We look at 6 indium-doped crystals that contain nitrogen in this table. The distance to the site's neighbours and change in volume per atom were calculated with MACE-MPA-0, using MACE.

| crystal | crystal structure | defect | mean distance to neighbours (Å) | change in volume (%) |
|---|---|---|---|---|
| ZnSiN2 | P3m1 | In-doped, cell of 36 atoms | 2.11 | 2.1 |
| Si5GeN8 | Pm | In-doped, cell of 28 atoms | 2.04 | 4.6 |
| Ge2SiN4 | R3m | In-doped, cell of 28 atoms | 2.18 | 4.9 |
| HfGeSn2N4 | Cm | In-doped, cell of 32 atoms | 2.16 | 2.5 |
| AlCuSi2N4 | I-4 | In-doped, cell of 32 atoms | 2.12 | 2.8 |
| TiN | rock salt | In-doped, cell of 32 atoms | 2.20 | 2.7 |

- In-doped Ge2SiN4 has the largest change in volume per atom in the table, at 4.9 %. In-doped ZnSiN2 has the smallest change in volume per atom, at 2.1 %.
- In this table, the distance to the site's neighbours and the change in volume per atom show no clear relation.
- The mean change in volume per atom is 4.0 % for the 3 crystals that contain germanium. It is 2.5 % for all the others.